This section reports the surface energy and mean nearest-neighbour distance of 11 films that contain oxygen. The values were calculated with UPET, using PET-OMat-S.

| crystal | crystal structure | film | surface energy (J/m²) | mean nearest-neighbour distance (Å) |
|---|---|---|---|---|
| Zr3VO8(001) | Immm | 10.2 Å | 0.685 | 1.994 |
| VAlO4(100) | I-4m2 | 5.5 Å | 0.698 | 1.779 |
| TiVO4(100) | Cmmm | 9.8 Å | 0.708 | 1.877 |
| SrBi2O6(11-20) | P-31m | 8.4 Å | 0.931 | 2.145 |
| ZrHfO4(100) | Pmmn | 7.1 Å | 0.937 | 2.022 |
| ZnP2O6(001) | C2/c | 9.5 Å | 0.947 | 1.577 |
| TaNO(100) | C2/m | 12.4 Å | 1.024 | 1.940 |
| MgSb2O6(100) | P4_2/mnm | 4.7 Å | 1.139 | 1.956 |
| BeO(10-10) | wurtzite | 7.0 Å | 1.307 | 1.576 |
| AlGaO3(11-20) | R3c | 4.9 Å | 1.473 | 1.847 |
| Ti2O(10-10) | CdI2 type | 10.3 Å | 2.141 | 2.090 |

For the crystals listed here, the mean nearest-neighbour distance and the surface energy appear to be unrelated. A mean surface energy of 0.697 J/m² is obtained for the 3 crystals that contain vanadium, compared with 1.237 J/m² for the others.